The table lists the density of states near the Fermi level and substitution energy of 12 point defects in crystals that contain oxygen, calculated with r2SCAN+rVV10 in the unnamed code.

```
crystal  crystal structure                      defect  DOS within 0.4 eV of the Fermi level (states/eV per atom)  substitution energy (eV)
RuO2              P4_2/mnm  Mo-doped, cell of 24 atoms                                                       0.61                     −2.62
Sr2RuO4             I4/mmm   P-doped, cell of 35 atoms                                                       0.57                      5.58
IrO2              P4_2/mnm  Mn-doped, cell of 24 atoms                                                       0.42                     −3.05
VO2               P4_2/mnm  Sn-doped, cell of 24 atoms                                                       0.37                      2.70
Ti2O             CdI2 type   N-doped, cell of 27 atoms                                                       0.36                      1.52
TaWO4              P-42_1m   N-doped, cell of 24 atoms                                                       0.34                      2.96
NaTiO2                 R3m  Pb-doped, cell of 28 atoms                                                       0.33                      5.71
MgCu2O3               Pmmn   N-doped, cell of 48 atoms                                                       0.32                      3.73
SrCu2O3               Cmmm   F-doped, cell of 36 atoms                                                       0.31                     −1.07
SrCuO2              P4/mmm   F-doped, cell of 32 atoms                                                       0.16                     −1.66
Ga2CO                  R3m   N-doped, cell of 28 atoms                                                       0.11                      1.89
SnO                 P4/nmm  Ag-doped, cell of 32 atoms                                                       0.09                      1.84
```

In this set, the density of states near the Fermi level does not follow the substitution energy in any clear way. The density of states near the Fermi level ranges from 0.09 states/eV per atom for Ag-doped SnO to 0.61 states/eV per atom for Mo-doped RuO2.

The energies refer to neutral defects and to exchange of atoms with the pure elements.